For 17 crystals of space group C2/m I have put together the density and mean nearest-neighbour distance below. None of these numbers are measured. They come from RPBE calculations run in SIESTA. I should add that the mean atomic mass was not calculated in the runs. You get it from the formula alone.

```
crystal     density (g/cm³)  mean nearest-neighbour distance (Å)  mean atomic mass (u)
HfTiO4                6.065                               1.9946                  48.4
Pd3Sb2Se2             7.684                               2.6179                 103.0
ScAlO3                3.399                               1.8514                  24.0
BaNi2As2              6.326                               2.6227                  80.9
Ti7C2N5               5.106                               2.1286                  30.7
In                    6.470                               3.2636                 114.8
Pd3BiSbSe2            8.421                               2.6207                 115.4
Ba3In2Sb4             5.311                               3.1885                 125.4
BaSrGa8               5.469                               2.8437                  78.3
Ti2SiGe               5.111                               2.6394                  49.1
Ba3Cd2Sb4             5.625                               3.1649                 124.9
WMoSi4                7.870                               2.6236                  65.4
TaMo7                10.836                               2.7544                 106.6
Zr3HfC4               7.905                               2.3533                  62.5
Al3Cu                 3.916                               2.7150                  36.1
Bi                    9.766                               3.3111                 209.0
Mg3ZnO4               4.127                               2.1577                  25.3
```

As a rough guide, the crystals whose mean nearest-neighbour distance is larger are mostly also the ones whose mean atomic mass is higher. An example that does not fit is BaSrGa8, whose mean nearest-neighbour distance of 2.8437 Å is larger than the 2.6207 Å of Pd3BiSbSe2, while its mean atomic mass, at 78.3 u, is lower than the 115.4 u of Pd3BiSbSe2. With a mean nearest-neighbour distance of 3.2636 Å, In is very close to Bi at 3.3111 Å. Even so, the mean atomic mass of In is 114.8 u, clearly apart from the 209.0 u of Bi.